**Computed longitudinal speed of sound and volume per atom for a set of crystals of space group P4/mmm that contain iodine**

For 8 crystals of space group P4/mmm that contain iodine, the longitudinal speed of sound and volume per atom were calculated with PBEsol, using VASP, and are listed below.

```
crystal	longitudinal speed of sound (km/s)	volume per atom (Å³)
CsKI2	2.2	50.53
InTlI2	2.3	34.91
RbKIBr	2.6	42.09
CsSnI2Br	2.6	43.98
Na2IBr	3.0	29.50
K2IF	3.1	34.54
LaSc2S4I	4.7	29.78
YTi2S4I	5.3	24.52
```

In most cases, a larger volume per atom goes with a lower longitudinal speed of sound. The tendency does not hold for CsSnI2Br compared with InTlI2. Although the volume per atom of CsSnI2Br is larger, at 43.98 Å³ against 34.91 Å³, its longitudinal speed of sound of 2.6 km/s is higher than the 2.3 km/s of InTlI2.

The calculations say nothing about whether every crystal here can be made. Some have so far existed only on paper.